# Table of volume per atom and elastic constant C44: crystals of space group I4/mmm that contain silicon

Below are volume per atom and elastic constant C44 of 12 crystals of space group I4/mmm that contain silicon, all computed with PET-OMAD-S in UPET 0.3.1.

```
crystal	volume per atom (Å³)	C44 (GPa)
VSi2	12.514	177.8
Re2Si	13.427	167.6
HfCo2Si2	12.978	111.3
ScCo2Si2	13.234	98.6
SrCo2Si2	15.871	87.1
LaOs2Si2	17.570	85.4
YNi2Si2	14.572	83.8
LaNi2Si2	15.836	82.0
CaNi2Si2	14.889	69.1
LaRu2Si2	17.380	67.8
LuRu2Si2	15.851	54.0
Si	21.145	41.6
```

Elastic constant C44 ranges from 41.6 GPa for Si to 177.8 GPa for VSi2. As elastic constant C44 rises, volume per atom mostly falls. Against this tendency, the elastic constant C44 of SrCo2Si2 exceeds that of CaNi2Si2 (87.1 GPa against 69.1 GPa), while its volume per atom is larger: 15.871 Å³ against 14.889 Å³. The tendency also fails for LaOs2Si2 and LuRu2Si2. Although the elastic constant C44 of LaOs2Si2 is higher (85.4 GPa against 54.0 GPa), its volume per atom is larger (17.570 Å³ against 15.851 Å³).